### Worked example: lattice parameter a and formation energy for crystals of space group P6_3mc that contain selenium

This exercise uses calculated data for 13 crystals of space group P6_3mc that contain selenium. The table gives lattice parameter a and formation energy, obtained with rev-vdW-DF2 in VASP.

| crystal | a (Å) | formation energy (eV/atom) |
|---|---|---|
| PtTeSe | 3.7387 | -0.05 |
| GeSeS | 3.5272 | -0.21 |
| ReSeS | 3.1578 | -0.25 |
| HgPbSeS | 4.1501 | -0.27 |
| In2TeSe | 4.2080 | -0.37 |
| PtSeS | 3.6536 | -0.41 |
| Ga2TeSe | 3.9559 | -0.42 |
| Al2TeSe | 3.9328 | -0.53 |
| GaSe | 3.7910 | -0.56 |
| BePbSeS | 3.6940 | -0.59 |
| HfTeSe | 3.7601 | -0.93 |
| ZrTeSe | 3.7927 | -1.01 |
| HfSeS | 3.5806 | -1.34 |

The highest formation energy in the table belongs to PtTeSe, at -0.05 eV/atom. The lowest belongs to HfSeS, at -1.34 eV/atom. Now we compare the formation energy with the lattice parameter a. In this table, no clear relation between them can be seen. Take Al2TeSe -0.53 eV/atom, Ga2TeSe -0.42 eV/atom, In2TeSe -0.37 eV/atom. From one member to the next, a single element is replaced by the one below it in its group. Each step increases the formation energy.